Computed values of density and band gap in crystals that contain lead

Each row of the table is one of 7 crystals that contain lead. The columns hold density and band gap. These were obtained from calculations with revPBE in SIESTA.

```
crystal             structure  density (g/cm³)  band gap (eV)
HfPbO3       cubic perovskite              9.8            2.4
ZrHfTiPb3O9              P3m1              8.4            2.8
ZrTiPb2O6               Fm-3m              7.8            2.4
SiPbO3                    R32              7.6            0.9
CaPbO2                   Pmma              6.8            1.0
TiPbS3       cubic perovskite              5.2            0.0
Ba3Sr3Pb2S2             P-4m2              4.6            0.0
```

As a rule, the band gap is larger in crystals whose density is higher. The tendency does not hold for every pair. For HfPbO3, the density is higher than for ZrHfTiPb3O9 (9.8 g/cm³ and 8.4 g/cm³), but the band gap is smaller (2.4 eV and 2.8 eV). The volumes here come from revPBE, which usually gives slightly larger values than measured. The densities are slightly too low as a consequence.